# Gap between filled and empty levels and maximum atomic spin moment for a set of point defects in crystals that contain silicon

The values below are calculated, not measured. They give the gap between filled and empty levels and maximum atomic spin moment of 13 point defects in crystals that contain silicon, from RPBE runs in SIESTA. The atomic positions and cells had been relaxed with PBE before these runs.

| crystal | crystal structure | defect | gap between filled and empty levels (eV) | max. spin moment of an atom (μB) |
|---|---|---|---|---|
| Si | Cmcm | Si interstitial, cell of 37 atoms | 0.00 | 0.0 |
| Si3N4 | P31c | Si vacancy (site 2 of 2), cell of 27 atoms | 0.00 | 0.4 |
| Si3Ge3N8 | R3 | N vacancy (next to 1 Ge and 2 Si), cell of 27 atoms | 0.42 | 0.4 |
| Mg4SiSnO8 | P2/m | Mg vacancy (5-fold site), cell of 27 atoms | 0.03 | 0.5 |
| HfSiC2 | R3m | Hf vacancy, cell of 27 atoms | 0.00 | 0.6 |
| Si5GeN8 | I-4 | Si vacancy (site 1 of 2), cell of 27 atoms | 0.00 | 0.6 |
| LuTaSi2O8 | I-4 | Si vacancy (site 1 of 2), cell of 23 atoms | 0.71 | 0.7 |
| SiSnC2 | P3m1 | C interstitial, cell of 37 atoms | 0.33 | 0.7 |
| LuScSi2O7 | C2 | N-doped, cell of 33 atoms | 0.93 | 0.8 |
| HfSi2SnO8 | I-4m2 | Si vacancy (site 2 of 2), cell of 35 atoms | 0.00 | 0.8 |
| SiGeN2O | Cm | Ge vacancy, cell of 29 atoms | 0.24 | 0.9 |
| Si2GeN4 | Pm | Si vacancy (site 2 of 4), cell of 27 atoms | 0.00 | 0.9 |
| TiSiO4 | P2 | Ti vacancy (site 2 of 2), cell of 35 atoms | 0.13 | 1.0 |

We see no clear link between the maximum atomic spin moment and the gap between filled and empty levels in these data.